Crystals of two elements, calculated net spin moments per atom

Calculated values (PBEsol, GPAW 26.7.0 with local orbitals) of the net spin moments per atom are tabulated for 17 crystals of two elements. The column of mean atomic mass was obtained from the formula alone.

\begin{tabular}{lrrr}
\hline
crystal & structure & net moment per atom (μB) & mean atomic mass (u) \\
\hline
Fe5Co3 & C2/m & 2.201 & 57.0 \\
MnBi & NiAs type & 1.701 & 132.0 \\
GaFe3 & P6\_3/mmc & 1.518 & 59.3 \\
Co11Rh & Pmm2 & 1.484 & 62.6 \\
MnSb & NiAs type & 1.440 & 88.3 \\
FeTe & zinc blende & 1.363 & 91.7 \\
Co6Ir & R-3 & 1.309 & 78.0 \\
Mn3Ge & P6\_3/mmc & 1.043 & 59.4 \\
FeW & CsCl type & 0.886 & 119.8 \\
FeTe & NiAs type & 0.761 & 91.7 \\
YCo2 & cubic Laves & 0.551 & 68.9 \\
MnSb4 & C2/m & 0.422 & 108.4 \\
MnS2 & Pa-3 & 0.335 & 39.7 \\
CoSn & CsCl type & 0.333 & 88.8 \\
CoSb & P6/mmm & 0.159 & 90.3 \\
MnB2 & P6/mmm & 0.000 & 25.5 \\
FeGe2 & I4/mcm & 0.000 & 67.0 \\
\hline
\end{tabular}

The mean atomic mass of FeTe (zinc blende) (91.7 u) is close to that of CoSb (90.3 u). Their net spin moments per atom, 1.363 μB and 0.159 μB, differ clearly. The net spin moment per atom does not follow the mean atomic mass in any clear way here.